### Calculated maximum shift of a host atom and maximum atomic spin moment of point defects in crystals that contain tellurium

Calculations with PBE+D3(BJ) in GPAW gave the maximum shift of a host atom and maximum atomic spin moment of 8 point defects in crystals that contain tellurium, which are listed in the table.

```
crystal      crystal structure                                             defect  max. shift of a host atom (Å)  max. spin moment of an atom (μB)
Ga4TeSe2S                 P3m1  Te-on-Ga antisite (site 2 of 4), cell of 32 atoms                            1.0                              0.20
Ga2In2TeSe3               P3m1                In-on-Te antisite, cell of 32 atoms                            0.3                              0.04
Bi5SbTe6                  P3m1         Bi vacancy (site 2 of 5), cell of 35 atoms                            0.2                              0.05
Bi3Te2Se                  P3m1         Bi vacancy (site 3 of 6), cell of 35 atoms                            0.2                              0.06
W4Te3S5                     Pm    S-on-W antisite (site 2 of 4), cell of 24 atoms                            0.1                              0.03
V2TeS3                    P3m1                 S-on-Te antisite, cell of 24 atoms                            0.1                              0.80
W4TeSe7                   P3m1          W vacancy (site 2 of 4), cell of 35 atoms                            0.0                              0.00
VMoTe3S                   P3m1                 Mo-on-V antisite, cell of 24 atoms                            0.0                              0.42
```

No clear relation between the maximum atomic spin moment and the maximum shift of a host atom appeared in this table. For the 4 entries that contain sulfur, the mean maximum atomic spin moment came to 0.36 μB. For the others it came to 0.04 μB. The maximum atomic spin moment was largest for the S-on-Te antisite in V2TeS3, with 0.80 μB, and smallest for the W vacancy in W4TeSe7, with 0.00 μB.